# The outward shift of the neighbours, defect formation energy, gap between filled and empty levels and maximum shift of a host atom of point defects in crystals that contain sulfur

Using the unnamed code with PBE+D3(BJ), the outward shift of the neighbours, defect formation energy, gap between filled and empty levels and maximum shift of a host atom were calculated for 16 point defects in crystals that contain sulfur, and the results are gathered in the table.

| crystal | crystal structure | defect | mean outward shift of neighbours (Å) | defect formation energy (eV) | gap between filled and empty levels (eV) | max. shift of a host atom (Å) |
|---|---|---|---|---|---|---|
| Zr3HfSe7S | P3m1 | Hf-on-Zr antisite (site 1 of 3), cell of 36 atoms | -0.016 | 0.02 | 0.16 | 0.0 |
| WMoSe2S2 | P-6m2 | Se-on-S antisite, cell of 24 atoms | 0.025 | 0.56 | 0.79 | 0.0 |
| BiSb3Te4S2 | R3m | Bi-on-Te antisite (site 3 of 4), cell of 30 atoms | -0.030 | 1.10 | 0.00 | 0.2 |
| Pt2SnS6 | P-3m1 | S vacancy (site 3 of 3), cell of 35 atoms | 0.009 | 2.17 | 0.15 | 0.1 |
| In6Se5S | Cm | Se vacancy (site 3 of 5), cell of 35 atoms | -0.320 | 2.20 | 0.48 | 0.4 |
| Ga3InSe2S2 | P3m1 | Se vacancy (site 2 of 2), cell of 31 atoms | -0.208 | 2.88 | 0.41 | 0.2 |
| HfSnSe2S2 | P3m1 | Sn vacancy, cell of 23 atoms | 0.121 | 3.02 | 0.60 | 1.7 |
| Mo4Se5S3 | Cm | Se vacancy (site 5 of 5), cell of 23 atoms | -0.045 | 3.06 | 0.21 | 0.1 |
| Ga3InS4 | P3m1 | S vacancy (site 3 of 4), cell of 31 atoms | -0.162 | 3.25 | 0.51 | 0.2 |
| WMo3S8 | Pmm2 | S vacancy (site 1 of 4), cell of 23 atoms | -0.031 | 3.38 | 0.27 | 0.0 |
| W3MoS8 | Imm2 | S vacancy (site 3 of 4), cell of 23 atoms | -0.031 | 3.40 | 0.21 | 0.0 |
| WMo3SeS7 | P3m1 | S vacancy (site 2 of 7), cell of 47 atoms | -0.045 | 3.53 | 0.47 | 0.1 |
| Mo4TeSe4S3 | Pm | S vacancy (site 3 of 3), cell of 23 atoms | -0.030 | 3.61 | 0.12 | 0.1 |
| W2Mo2Se7S | Cm | Mo vacancy (site 1 of 2), cell of 23 atoms | -0.013 | 5.07 | 0.00 | 0.5 |
| W2SeS3 | Pmm2 | W vacancy (site 4 of 4), cell of 23 atoms | -0.010 | 5.76 | 0.00 | 0.1 |
| ZrHf3Se3S5 | Cm | Hf vacancy (next to 4 S and 2 Se), cell of 23 atoms | 0.021 | 6.48 | 0.64 | 0.9 |

The largest outward shift of the neighbours in the table belongs to the Sn vacancy in HfSnSe2S2 (0.121 Å), and the smallest to the Se vacancy in In6Se5S (-0.320 Å). The outward shift of the neighbours does not follow the maximum shift of a host atom in any clear way across this set. Splitting the table helps here: the 3 crystals that contain indium average -0.230 Å in outward shift of the neighbours, the remaining ones -0.006 Å. The defects are neutral, and their energies refer to atoms exchanged with the pure elements.